Distance to the site's neighbours, maximum atomic spin moment, change in volume per atom and maximum gap near the Fermi level of point defects in crystals that contain aluminium

For 13 point defects in crystals that contain aluminium we calculated the distance to the site's neighbours, maximum atomic spin moment, change in volume per atom and maximum gap near the Fermi level with r2SCAN, running the unnamed code, and the results are summarised below.

```
crystal,crystal structure,defect,mean distance to neighbours (Å),max. spin moment of an atom (μB),change in volume (%),max. gap near the Fermi level (eV)
K2Al2Sb2O7,P-3m1,"Si-doped, cell of 26 atoms",1.65,0.087,-1.494,2.1
AlGaIn2As2P2,Fmm2,"Fe-doped, cell of 32 atoms",2.40,3.502,-0.196,0.3
Al4C3,R-3m,"Fe-doped, cell of 49 atoms",1.93,3.409,0.105,0.5
Al3BN4,Cmc2_1,"Fe-doped, cell of 48 atoms",1.93,3.467,0.413,1.6
NbAlO4,Pbcn,"Zn-doped, cell of 48 atoms",2.03,0.095,1.181,3.2
Al2GaB3N6,P3m1,"Si-doped, cell of 48 atoms",1.83,0.130,1.991,1.6
ScAl2InO6,R3,"Ti-doped, cell of 40 atoms",2.03,0.645,2.007,4.1
MgAl2O4,Cmcm,"Cd-doped, cell of 70 atoms",2.15,0.282,2.036,5.3
YAl3B4O12,R32,"Zn-doped, cell of 40 atoms",2.03,0.131,2.095,5.7
Sc2AlGaO6,R3,"Sn-doped, cell of 40 atoms",2.19,0.156,2.312,3.5
AlGaO3,R32,"Hg-doped, cell of 40 atoms",2.22,0.185,3.689,3.3
CaAl2O4,P2_1/m,"Sn-doped, cell of 28 atoms",2.16,0.172,5.599,3.2
AlHO2,Pa-3,"F-doped, cell of 32 atoms",1.53,0.119,7.132,4.1
```

The maximum gap near the Fermi level ranges from 0.3 eV for Fe-doped AlGaIn2As2P2 to 5.7 eV for Zn-doped YAl3B4O12. Crystals with a larger change in volume per atom tend to have a larger maximum gap near the Fermi level as well. Compare Sn-doped CaAl2O4 and Ti-doped ScAl2InO6: 5.599 % against 2.007 % for the change in volume per atom, but 3.2 eV against 4.1 eV for the maximum gap near the Fermi level, so the maximum gap near the Fermi level of Sn-doped CaAl2O4 is smaller despite its larger change in volume per atom. Si-doped Al2GaB3N6 and Ti-doped ScAl2InO6 have nearly the same change in volume per atom (1.991 % and 2.007 %) but clearly different maximum gaps near the Fermi level (1.6 eV and 4.1 eV). The 9 crystals that contain oxygen have a mean maximum gap near the Fermi level of 3.8 eV, against 1.0 eV for the rest.